Calculated mean nearest-neighbour distance and surface energy for films with (010) faces

I ran 15 films with (010) faces through SevenNet at the SevenNet-0 level. The table gives their mean nearest-neighbour distance and surface energy.

\begin{tabular}{lrrrr}
\hline
crystal & crystal structure & film & mean nearest-neighbour distance (Å) & surface energy (J/m²) \\
\hline
ZrTiO4(010) & P2\_1/m & 5.8 Å & 1.872 & 0.3 \\
CrSb2(010) & Pnnm & 3.4 Å & 2.786 & 0.6 \\
Ta2O5(010) & Cmmm & 13.1 Å & 1.943 & 0.6 \\
TiSiO4(010) & Cmmm & 6.4 Å & 1.795 & 0.6 \\
ScInN2(010) & Pmmn & 4.6 Å & 2.200 & 0.7 \\
ZrHfO4(010) & P2\_1/m & 3.6 Å & 2.022 & 0.8 \\
MgZn2O3(010) & Imm2 & 14.5 Å & 1.967 & 0.9 \\
YSc2N3(010) & Immm & 4.6 Å & 2.194 & 1.0 \\
ZrP2(010) & Pnma & 5.3 Å & 2.383 & 1.1 \\
NiPdSi(010) & Amm2 & 5.6 Å & 2.346 & 1.1 \\
LuTaO4(010) & C2/c & 10.9 Å & 1.945 & 1.3 \\
YScIn2N4(010) & Cm & 6.6 Å & 2.184 & 1.5 \\
Nb2AsP(010) & Imm2 & 3.4 Å & 2.489 & 1.6 \\
Al6CoNiRu4(010) & Cmmm & 6.2 Å & 2.454 & 2.1 \\
Si2GeN4(010) & P2\_1/m & 6.0 Å & 1.693 & 2.3 \\
\hline
\end{tabular}

ZrTiO4(010) has the lowest surface energy here, 0.3 J/m². At the other end is Si2GeN4(010), with 2.3 J/m². I looked for a relation between surface energy and mean nearest-neighbour distance. In this table there isn't a clear one. Group the crystals by whether they contain oxygen. The 6 that do have a mean surface energy of 0.8 J/m². The others come to 1.3 J/m².